Crystals that contain zirconium: density, volume per atom and net spin moment per atom

Unnamed-code calculations with PBE supplied the density, volume per atom and net spin moment per atom of the 8 crystals that contain zirconium tabulated below. The column of mean atomic masses is taken from the formulas and not from the calculations.

\begin{tabular}{lrrrrr}
\hline
crystal & structure & density (g/cm³) & volume per atom (Å³) & mean atomic mass (u) & net moment per atom (μB) \\
\hline
Mg2ZrVS6 & R3 & 3.186 & 20.0 & 38.31 & 0.100 \\
ZrFe2WO8 & Amm2 & 5.068 & 14.1 & 42.90 & 0.833 \\
ZrNbVN3 & I4mm & 7.075 & 10.8 & 46.18 & 0.000 \\
ZrNbCrN3 & P3m1 & 7.293 & 10.6 & 46.36 & 0.000 \\
Zr2CrB2 & P4/mbm & 6.473 & 13.1 & 51.21 & 0.180 \\
Ce2ZrZnO6 & Fm-3m & 6.618 & 13.4 & 53.28 & 0.200 \\
Zr2Hf2NbVN6 & P3m1 & 9.446 & 11.2 & 63.94 & 0.029 \\
Zr6MnTe2 & P-62m & 7.392 & 21.4 & 95.28 & 0.162 \\
\hline
\end{tabular}

The density and the mean atomic mass mostly rise together in this table. ZrNbVN3 runs against this tendency: its density of 7.075 g/cm³ is higher than that of Zr2CrB2 (6.473 g/cm³), yet its mean atomic mass, 46.18 u, is lower than the 51.21 u of Zr2CrB2.

Although the atoms of Zr2CrB2 are heavier, it is the less dense of the two because they take up more room: 13.1 Å³ per atom against 10.8 Å³ for ZrNbVN3. Density is the mean atomic mass divided by the volume per atom, so the larger volume outweighs the extra mass. Another exception is formed by ZrNbCrN3 and Ce2ZrZnO6, since ZrNbCrN3 combines the higher density (7.293 g/cm³, versus 6.618 g/cm³ for Ce2ZrZnO6) with a mean atomic mass that is lower (46.36 u, versus 53.28 u). With more room per atom (13.4 Å³ compared with 10.6 Å³ for ZrNbCrN3), Ce2ZrZnO6 is less dense even though its atoms are heavier. Density is the mean atomic mass divided by the volume per atom, and here the volume wins. Averaged over the 3 crystals that contain niobium, the density is 7.938 g/cm³, against 5.747 g/cm³ for the rest. Close in density at 7.293 g/cm³ and 7.392 g/cm³, ZrNbCrN3 and Zr6MnTe2 stand well apart in mean atomic mass, at 46.36 u and 95.28 u. Of the crystals listed, Zr2Hf2NbVN6 has the highest density, 9.446 g/cm³, and Mg2ZrVS6 the lowest, 3.186 g/cm³.

Slightly too large volumes, and hence slightly too low densities, are usual for PBE. Whether each of these crystals can actually be made is not shown by such calculations. Some of them exist only on paper.